This report covers 10 crystals of space group Cmm2 that contain oxygen. Their lattice parameter b and lattice parameter a were obtained from LDA calculations carried out with GPAW. A word of caution: whether each of these crystals can be made is not something these calculations show. Some exist only on paper.

<table>
<tr><th>crystal</th><th>b (Å)</th><th>a (Å)</th></tr>
<tr><td>Zr2GeSnO8</td><td>6.62</td><td>6.5983</td></tr>
<tr><td>ZrGeSn2O8</td><td>6.61</td><td>6.5696</td></tr>
<tr><td>Hf2GeSnO8</td><td>6.61</td><td>6.5963</td></tr>
<tr><td>HfGeSn2O8</td><td>6.60</td><td>6.5654</td></tr>
<tr><td>TiGeSn2O8</td><td>6.49</td><td>6.4913</td></tr>
<tr><td>HfGe2SnO8</td><td>6.48</td><td>6.4378</td></tr>
<tr><td>ZrSiGe2O8</td><td>6.36</td><td>6.2196</td></tr>
<tr><td>SiGeSn2O8</td><td>6.35</td><td>6.3391</td></tr>
<tr><td>SiGe2SnO8</td><td>6.29</td><td>6.1943</td></tr>
<tr><td>WSiGe2O8</td><td>6.22</td><td>6.1422</td></tr>
</table>

Sorted from the largest lattice parameter a to the smallest lattice parameter a, the list starts with Zr2GeSnO8 at 6.5983 Å and ends with WSiGe2O8 at 6.1422 Å. A larger lattice parameter a is usually found in the crystals with a larger lattice parameter b, although not in every case. The tendency does not hold for ZrSiGe2O8 and SiGeSn2O8. The lattice parameter b of ZrSiGe2O8 is larger, 6.36 Å compared with 6.35 Å, but its lattice parameter a, 6.2196 Å, is smaller than that of SiGeSn2O8, 6.3391 Å.